Calculations with PBE in GPAW give the band gap and surface energy of the 10 films that contain tin shown in the table.

| crystal | crystal structure | film | band gap (eV) | surface energy (J/m²) |
|---|---|---|---|---|
| CdSnS3(11-20) | R-3 | 6.6 Å | 1.525 | 0.17 |
| CsRbSnBr6(110) | F-43m | 15.7 Å | 1.497 | 0.06 |
| SnO2(0001) | P3_221 | 12.8 Å | 1.450 | 0.30 |
| SnPbSe2(100) | P4/nmm | 8.7 Å | 0.831 | 0.20 |
| MgSnAs2(11-20) | R3m | 8.7 Å | 0.565 | 0.46 |
| CuAu3Sn4(100) | C2/m | 11.0 Å | 0.000 | 0.77 |
| NiAuSn2(10-10) | P-3m1 | 10.9 Å | 0.000 | 0.77 |
| BaSn(100) | Cmcm | 8.1 Å | 0.000 | 0.69 |
| AuPtSn8(010) | C222 | 11.8 Å | 0.000 | 0.31 |
| MnGeSn(100) | P4/nmm | 8.6 Å | 0.000 | 0.61 |

The 3 crystals that contain gold have a mean band gap of 0.000 eV, the others one of 0.838 eV. The surface energy broadly runs against the band gap: crystals whose band gap is larger mostly have a lower surface energy. Although the band gap of CdSnS3(11-20) is larger than that of CsRbSnBr6(110) (1.525 eV against 1.497 eV), its surface energy is higher (0.17 J/m² against 0.06 J/m²).